### Crystals that contain zirconium: calculated volume per atom and Fermi velocity

Table 1 lists the volume per atom and Fermi velocity of 8 crystals that contain zirconium. I calculated all values with PBE in Quantum ESPRESSO 7.5.

| crystal | structure | volume per atom (Å³) | mean Fermi velocity (×10⁵ m/s) |
|---|---|---|---|
| ZrGe2Sn | P-4m2 | 30.11 | 3.5 |
| ZrInFeAu | P4mm | 18.35 | 3.5 |
| ZrGe | NiAs type | 21.53 | 3.9 |
| ZrAlC2 | R-3m | 11.56 | 4.3 |
| ZrNiSi2 | P4/mmm | 14.60 | 4.8 |
| ZrSi | Cmcm | 17.70 | 4.8 |
| ZrTaC2 | R-3m | 12.03 | 7.2 |
| ZrHfCN | P4/mmm | 12.36 | 8.4 |

The volume per atom ranges from 11.56 Å³ for ZrAlC2 to 30.11 Å³ for ZrGe2Sn. I observe a general tendency for the volume per atom to be smaller in crystals whose Fermi velocity is higher, with some exceptions. An exception is ZrHfCN: its Fermi velocity of 8.4 ×10⁵ m/s is higher than that of ZrAlC2 (4.3 ×10⁵ m/s), but its volume per atom is larger, 12.36 Å³ compared with 11.56 Å³. The mean volume per atom is 11.98 Å³ among the 3 crystals that contain carbon and 20.46 Å³ among those that do not. Volumes calculated with PBE tend to be somewhat larger than measured ones, so the corresponding densities are expected to be slightly low.